The table lists density, band gap and lattice parameter a for 7 crystals of space group R3m that contain hydrogen. All values were calculated with PBEsol in Quantum ESPRESSO.

| crystal | density (g/cm³) | band gap (eV) | a (Å) |
|---|---|---|---|
| Hg2PH | 9.05 | 0.000 | 4.162 |
| BaAsH | 4.70 | 0.466 | 4.957 |
| BaPH | 3.96 | 0.605 | 4.855 |
| IrHS2 | 6.67 | 1.175 | 3.616 |
| NaHO | 2.20 | 3.346 | 3.760 |
| KHO | 2.15 | 3.504 | 4.242 |
| LiHO | 1.76 | 4.708 | 3.403 |

The band gap ranges from 0.000 eV for Hg2PH to 4.708 eV for LiHO. In most cases, the crystal with the higher density has the smaller band gap. The tendency does not hold for IrHS2 and BaAsH. Here IrHS2 has the higher density, 6.67 g/cm³ against 4.70 g/cm³, but a larger band gap, 1.175 eV against 0.466 eV. Consider LiHO 4.708 eV, NaHO 3.346 eV, KHO 3.504 eV. Only one element differs, moving down a group, but the band gap goes up and down. The 3 crystals that contain oxygen have a mean band gap of 3.853 eV. The others have a mean of 0.561 eV.